The table lists maximum shift of a host atom and outward shift of the neighbours for 11 point defects in crystals that contain gallium. All values were calculated with PBEsol in VASP 6.6.1.

\begin{tabular}{lrrrr}
\hline
crystal & crystal structure & defect & max. shift of a host atom (Å) & mean outward shift of neighbours (Å) \\
\hline
Al2Ga4SbP5 & Cm & Sb-on-Ga antisite (site 2 of 4), cell of 24 atoms & 0.441 & 0.22 \\
Al2GaInO6 & Cm & Al vacancy (6-fold site), cell of 29 atoms & 0.470 & 0.29 \\
GaAlN2 & P3m1 & N vacancy (next to 1 Al and 3 Ga), cell of 35 atoms & 0.102 & -0.06 \\
AlGa4In3P8 & Pm & Ga-on-In antisite (site 1 of 3), cell of 32 atoms & 0.137 & -0.13 \\
AlGa4Sb5 & R3m & Sb vacancy (site 3 of 5), cell of 29 atoms & 0.888 & -0.52 \\
Al3GaIn2N6 & Cm & N vacancy (site 1 of 6), cell of 35 atoms & 0.251 & 0.02 \\
Ga2In4As3P3 & Cm & In vacancy (site 1 of 4), cell of 23 atoms & 0.608 & -0.23 \\
Al2GaSb3 & P3m1 & Al vacancy (site 3 of 4), cell of 35 atoms & 0.401 & -0.37 \\
GaAl3N4 & P3m1 & N vacancy (site 4 of 4), cell of 31 atoms & 0.078 & -0.04 \\
Ga2InAs2P & Imm2 & Ga-on-P antisite, cell of 30 atoms & 0.114 & 0.04 \\
Sc3GaN4 & Pmmm & Sc-on-Ga antisite, cell of 32 atoms & 0.044 & 0.02 \\
\hline
\end{tabular}

In this table the maximum shift of a host atom and the outward shift of the neighbours show no clear relation. At 0.888 Å, the Sb vacancy in AlGa4Sb5 has the largest maximum shift of a host atom in the table. At the other end stands the Sc-on-Ga antisite in Sc3GaN4, with 0.044 Å.